The table below lists the bulk modulus, elastic constant C13 and shear modulus of 13 crystals of two elements, calculated with PW91 in VASP 6.6.1.

```json
[
  {"crystal": "CrSi2 (P6_222)", "bulk modulus (GPa)": 194.7, "C13 (GPa)": 107.6, "shear modulus (GPa)": 153},
  {"crystal": "InN (wurtzite)", "bulk modulus (GPa)": 122.4, "C13 (GPa)": 76.7, "shear modulus (GPa)": 53},
  {"crystal": "ScSe (NiAs type)", "bulk modulus (GPa)": 82.0, "C13 (GPa)": 67.5, "shear modulus (GPa)": 49},
  {"crystal": "SiGe5 (P-3m1)", "bulk modulus (GPa)": 61.5, "C13 (GPa)": 24.9, "shear modulus (GPa)": 45},
  {"crystal": "GaAs (wurtzite)", "bulk modulus (GPa)": 61.1, "C13 (GPa)": 23.2, "shear modulus (GPa)": 40},
  {"crystal": "AlAs (wurtzite)", "bulk modulus (GPa)": 67.7, "C13 (GPa)": 31.6, "shear modulus (GPa)": 39},
  {"crystal": "Nb3W (P4/mmm)", "bulk modulus (GPa)": 201.3, "C13 (GPa)": 152.6, "shear modulus (GPa)": 39},
  {"crystal": "ScTe (NiAs type)", "bulk modulus (GPa)": 63.2, "C13 (GPa)": 58.8, "shear modulus (GPa)": 33},
  {"crystal": "GeSe (R3m)", "bulk modulus (GPa)": 37.3, "C13 (GPa)": 22.6, "shear modulus (GPa)": 25},
  {"crystal": "GeTe (R3m)", "bulk modulus (GPa)": 33.3, "C13 (GPa)": 18.7, "shear modulus (GPa)": 24},
  {"crystal": "SiSn5 (P-3m1)", "bulk modulus (GPa)": 40.1, "C13 (GPa)": 21.5, "shear modulus (GPa)": 22},
  {"crystal": "Bi5Sb3 (R3m)", "bulk modulus (GPa)": 32.7, "C13 (GPa)": 20.6, "shear modulus (GPa)": 17},
  {"crystal": "NaBi (P4/mmm)", "bulk modulus (GPa)": 29.6, "C13 (GPa)": 13.8, "shear modulus (GPa)": 15}
]
```

In most cases, the crystals whose elastic constant C13 is higher are also those whose bulk modulus is higher. ScTe and AlAs go against this tendency. The elastic constant C13 is 58.8 GPa for ScTe and 31.6 GPa for AlAs, so it is higher for ScTe, but the bulk modulus of ScTe is lower: 63.2 GPa compared with 67.7 GPa.